## Data on crystals of space group P4/mmm that contain ruthenium: density of states near the Fermi level and mean nearest-neighbour distance

Calculations with SCAN in VASP provided the density of states near the Fermi level and mean nearest-neighbour distance for the 14 crystals of space group P4/mmm that contain ruthenium in the following table. From the formula alone follows the mean atomic mass, so this column is not a calculated result.

| crystal | mean atomic mass (u) | DOS within 0.2 eV of the Fermi level (states/eV per atom) | mean nearest-neighbour distance (Å) |
|---|---|---|---|
| NbRuN2 | 55.50 | 0.287 | 2.152 |
| Sr2HfRuO6 | 55.08 | 0.151 | 2.157 |
| TaRuC2 | 76.51 | 0.471 | 2.186 |
| CoRuSi2 | 54.04 | 0.403 | 2.422 |
| HfTaRu4Si4 | 87.61 | 0.444 | 2.441 |
| NiRuSi2 | 53.98 | 0.283 | 2.444 |
| ZrHfRu4Si4 | 78.63 | 0.336 | 2.468 |
| IrRuSi2 | 87.36 | 0.548 | 2.532 |
| TaCo2Ru | 99.97 | 0.852 | 2.605 |
| TiRu2W | 108.46 | 0.622 | 2.629 |
| NiPt2Ru | 137.48 | 1.359 | 2.650 |
| TiTaRu2 | 107.74 | 0.725 | 2.663 |
| IrRu | 146.64 | 0.799 | 2.664 |
| Ru2WMo | 120.48 | 0.931 | 2.711 |

In general, a higher density of states near the Fermi level goes with a higher mean atomic mass in this table, though not in every case. This does not hold for CoRuSi2 and NbRuN2. The density of states near the Fermi level of CoRuSi2 is higher (0.403 states/eV per atom against 0.287 states/eV per atom), while its mean atomic mass is lower (54.04 u against 55.50 u). The density of states near the Fermi level ranges from 0.151 states/eV per atom for Sr2HfRuO6 to 1.359 states/eV per atom for NiPt2Ru.